Crystals of two elements: density, mean nearest-neighbour distance and maximum atomic spin moment

We calculated the density, mean nearest-neighbour distance and maximum atomic spin moment of 6 crystals of two elements with OFR2, using VASP, and the results are listed below.

| crystal | structure | density (g/cm³) | mean nearest-neighbour distance (Å) | max. spin moment of an atom (μB) |
|---|---|---|---|---|
| CoPt7 | Fm-3m | 20.063 | 2.7520 | 2.21 |
| FePt3 | P4/mmm | 18.475 | 2.7268 | 3.34 |
| Fe3Pt | Cu3Au type | 11.939 | 2.6125 | 2.77 |
| Co7Pt | Fm-3m | 11.350 | 2.5048 | 1.79 |
| FeNi | P4/mmm | 8.784 | 2.4749 | 2.65 |
| FeCo | CsCl type | 8.628 | 2.4299 | 2.81 |

The maximum atomic spin moment ranges from 1.79 μB for Co7Pt up to 3.34 μB for FePt3. We do not see any clear link between mean nearest-neighbour distance and maximum atomic spin moment for these crystals. The 3 crystals that contain cobalt have a mean maximum atomic spin moment of 2.27 μB. For the others the mean is 2.92 μB.